Below are mean nearest-neighbour distance, transverse speed of sound and shear modulus for 9 crystals of four elements. The values were computed with Stillinger-Weber, using LAMMPS 22 Jul 2025. The column of mean atomic mass follows directly from each formula.

| crystal | structure | mean nearest-neighbour distance (Å) | transverse speed of sound (km/s) | mean atomic mass (u) | shear modulus (GPa) |
|---|---|---|---|---|---|
| Zn6TeSe2S3 | P3m1 | 2.4080 | 2.7 | 64.5 | 36 |
| Zn4Te2SeS | P-42m | 2.4673 | 2.5 | 78.5 | 33 |
| ZnCd2HgS4 | Cm | 2.4312 | 2.4 | 77.4 | 32 |
| Cd5TeSe2S2 | I-4m2 | 2.5995 | 2.4 | 91.2 | 30 |
| Zn3CdTe2Se2 | P3m1 | 2.5518 | 2.2 | 90.2 | 28 |
| ZnCd3HgSe5 | Cm | 2.5578 | 2.1 | 99.8 | 28 |
| Zn12Te10SeS | P1 | 2.5468 | 2.1 | 90.5 | 25 |
| Zn2Cd2Te3Se | Fmm2 | 2.5906 | 2.0 | 102.2 | 23 |
| Cd2HgTe2Se | Imm2 | 2.7227 | 1.7 | 126.6 | 20 |

The table shows a tendency toward a larger mean nearest-neighbour distance in crystals with a higher mean atomic mass. Against the tendency: mean atomic mass 99.8 u for ZnCd3HgSe5 and 91.2 u for Cd5TeSe2S2, mean nearest-neighbour distance 2.5578 Å and 2.5995 Å. The mean nearest-neighbour distance of ZnCd3HgSe5 is thus smaller despite its higher mean atomic mass. Synthesizability is not addressed here. Some of the crystals are known only on paper.